### Calculated minimum direct gap and ionisation energy for films that contain caesium

The table below lists minimum direct gap and ionisation energy for 9 films that contain caesium. These are calculated values, obtained with PBEsol using VASP 6.6.1.

\begin{tabular}{lrrrr}
\hline
crystal & crystal structure & film & minimum direct gap (eV) & ionisation energy (eV) \\
\hline
CsKSiF6(110) & F-43m & 6.1 Å & 6.67 & 7.780 \\
Cs3I2Br(110) & P4/mmm & 9.4 Å & 3.53 & 5.025 \\
CsTlICl(110) & P4mm & 10.3 Å & 2.74 & 4.888 \\
Cs2SeBr6(111) & Fm-3m & 6.2 Å & 2.17 & 6.230 \\
CsI3(010) & Pnma & 13.6 Å & 1.90 & 5.657 \\
Cs2HfS3(010) & P2\_1/m & 5.8 Å & 1.78 & 4.224 \\
CsBSe3(001) & P2\_1/c & 5.9 Å & 1.64 & 4.580 \\
CsRbO2(100) & Imm2 & 8.4 Å & 1.03 & 1.951 \\
Cs2NF(100) & Imm2 & 7.4 Å & 0.74 & 4.042 \\
\hline
\end{tabular}

At the top end of the ionisation energy column sits CsKSiF6(110) with 7.780 eV. At the bottom end sits CsRbO2(100) with 1.951 eV. In most cases, a crystal whose ionisation energy is higher also has a minimum direct gap that is larger. Cs2SeBr6(111) goes against this. Its ionisation energy is higher than that of Cs3I2Br(110) (6.230 eV against 5.025 eV), yet its minimum direct gap is smaller (2.17 eV against 3.53 eV).